Calculated here with PBEsol in CP2K: lattice parameter a, minimum optical phonon frequency, Fermi velocity and density of 12 crystals with the Heusler structure, one row per crystal.

| crystal | a (Å) | min. optical phonon at Γ (cm⁻¹) | mean Fermi velocity (×10⁵ m/s) | density (g/cm³) |
|---|---|---|---|---|
| AlRu2W | 6.074 | 150 | 2.6 | 12.2 |
| LiCo2Sn | 5.920 | 185 | 2.8 | 7.8 |
| LiCrRu2 | 5.774 | 129 | 3.6 | 9.0 |
| TaGaNi2 | 5.910 | 140 | 3.7 | 11.8 |
| HfAlPd2 | 6.366 | 78 | 4.7 | 10.8 |
| Ni2HgGe | 6.084 | 134 | 5.2 | 11.5 |
| Ni2AgSn | 6.148 | 139 | 6.1 | 9.8 |
| HfPt2Sn | 6.621 | 32 | 6.4 | 15.7 |
| LiPd2Sn | 6.331 | 112 | 8.3 | 8.9 |
| AgAuPb2 | 7.257 | 53 | 9.4 | 12.5 |
| LiAl2Pt | 6.059 | 196 | 10.1 | 7.6 |
| LiCdPd2 | 6.244 | 131 | 10.3 | 9.1 |

There is a general tendency for a higher minimum optical phonon frequency to come with a smaller lattice parameter a. Compared with LiCrRu2, AlRu2W has a higher minimum optical phonon frequency, 150 cm⁻¹ against 129 cm⁻¹, and nevertheless a larger lattice parameter a, 6.074 Å against 5.774 Å. Among the 5 crystals that contain lithium, the mean minimum optical phonon frequency comes to 151 cm⁻¹, while the others have a mean of 104 cm⁻¹.